Crystals of space group Cm: densities of states near the Fermi level

This table covers 15 crystals of space group Cm. Its columns give the densities of states near the Fermi level. The numbers come from r2SCAN calculations run in VASP. Before these calculations, the structures were relaxed. The method used for that step was PBE. Note the mean atomic mass in the table. It depends only on the formula and is not a calculation result.

```
crystal        DOS within 0.2 eV of the Fermi level (states/eV per atom)  mean atomic mass (u)
Si5SnC2                                                             0.06                    35
Ga4SbAs5                                                            0.07                    78
Si2Ge3Sn2C                                                          0.15                    65
SnGeSiC                                                             0.27                    58
Ag2As2TeSe2S3                                                       0.30                    75
ZrNb2MoN4                                                           0.30                    54
Cd2FeAgTe4                                                          0.34                   112
TiReSnTe6                                                           0.36                   124
SrHfAs6                                                             0.36                    89
GeSn                                                                0.39                    96
Ni3Sn3Sb                                                            0.41                    93
TiWSnTe6                                                            0.44                   124
Ni3Sn3Bi                                                            0.45                   106
Hf2TaVC2                                                            0.56                   102
In2Ni3Au2                                                           0.57                   114
```

Let us start with the density of states near the Fermi level. In2Ni3Au2 has the highest density of states near the Fermi level in the table, at 0.57 states/eV per atom. Si5SnC2 has the lowest, at 0.06 states/eV per atom. A pattern appears when we sort by mean atomic mass. As the mean atomic mass becomes higher, the density of states near the Fermi level mostly becomes higher. Some crystals may break the pattern. The trend has exceptions, and TiReSnTe6 and Hf2TaVC2 are one example. TiReSnTe6 has a higher mean atomic mass than Hf2TaVC2 (124 u versus 102 u). Still, the density of states near the Fermi level of TiReSnTe6 is lower (0.36 states/eV per atom versus 0.56 states/eV per atom). A similar mean atomic mass does not mean a similar density of states near the Fermi level. Cd2FeAgTe4 has 112 u and In2Ni3Au2 has 114 u. Yet their density of states near the Fermi level values are 0.34 states/eV per atom and 0.57 states/eV per atom.